## Results for crystals that contain iron: formation energy and net spin moment per atom

The formation energy and net spin moment per atom in the following table are calculated values. They were obtained with r2SCAN in GPAW 26.7.0 for 10 crystals that contain iron. The mean atomic mass in the table is not a result of the calculations. It follows directly from the chemical formula.

| crystal | formation energy (eV/atom) | mean atomic mass (u) | net moment per atom (μB) |
|---|---|---|---|
| Fe7Co (Fm-3m) | 0.0837 | 56 | 2.68 |
| AlGaFe2Co4 (P4/mmm) | -0.3411 | 56 | 1.26 |
| Hf2NbFeO8 (Cmm2) | -3.0456 | 53 | 0.42 |
| Ba2FeF6 (I4/mmm) | -3.5394 | 49 | 0.44 |
| Fe7Cu (Fm-3m) | 0.1084 | 57 | 2.42 |
| MgFe3O4 (Pm-3m) | -1.5948 | 32 | 1.50 |
| Fe3CoB4 (Pm) | -0.2113 | 34 | 0.70 |
| TiFeBi2O6 (R-3) | -1.8466 | 62 | 0.40 |
| GaFeCo2 (Heusler) | -0.2635 | 61 | 1.29 |
| Fe3Ni4Ir2 (Fmm2) | -0.0378 | 87 | 1.47 |

On the whole, the formation energy rises with the net spin moment per atom: where the net spin moment per atom is larger, the formation energy is mostly higher too. Not every pair fits. Take MgFe3O4 (net spin moment per atom 1.50 μB, formation energy -1.5948 eV/atom) and Fe3CoB4 (net spin moment per atom 0.70 μB, formation energy -0.2113 eV/atom): MgFe3O4 has the larger net spin moment per atom, yet its formation energy is lower. The net spin moment per atom ranges from 0.40 μB for TiFeBi2O6 to 2.68 μB for Fe7Co.